A table of minimum direct gaps for crystals that contain bismuth

To get a feel for how such data can be read, we start from a table of 8 crystals that contain bismuth. Their minimum direct gaps were calculated with DD-RSH-CAM in VASP 6.6.1. The geometry of each crystal was taken from a previous relaxation, which used r2SCAN as its method. The values of mean atomic mass are not outcomes of the calculations but follow from the formula of each crystal.

```
crystal               mean atomic mass (u)  minimum direct gap (eV)
CsBiTe2 (R-3m)                         149                      1.8
LiBiTe2 (R-3m)                         118                      1.5
Ba2Na4SrCaBi4 (C2/m)                   111                      0.5
Ba2SrCaLi4Bi4 (C2/m)                   106                      1.1
BiO2 (C2/c)                             80                      3.0
AlBiO3 (R3c)                            57                      4.9
Li2TaBiO6 (R3)                          50                      4.0
LaAl2BiO6 (P4/mmm)                      50                      5.2
```

If we sort the table by minimum direct gap, LaAl2BiO6 comes out on top with 5.2 eV, and Ba2Na4SrCaBi4 sits at the bottom with 0.5 eV. The minimum direct gap and the mean atomic mass generally move in opposite directions here: where the minimum direct gap is larger, the mean atomic mass is usually lower. An exception can be found in CsBiTe2 and Ba2Na4SrCaBi4. With 1.8 eV, CsBiTe2 has a larger minimum direct gap than Ba2Na4SrCaBi4 with 0.5 eV, yet its mean atomic mass (149 u) is higher than the mean atomic mass of Ba2Na4SrCaBi4 (111 u). If we separate the crystals that contain oxygen from the others, we find a mean minimum direct gap of 4.3 eV for these 4 and 1.2 eV for the remaining ones.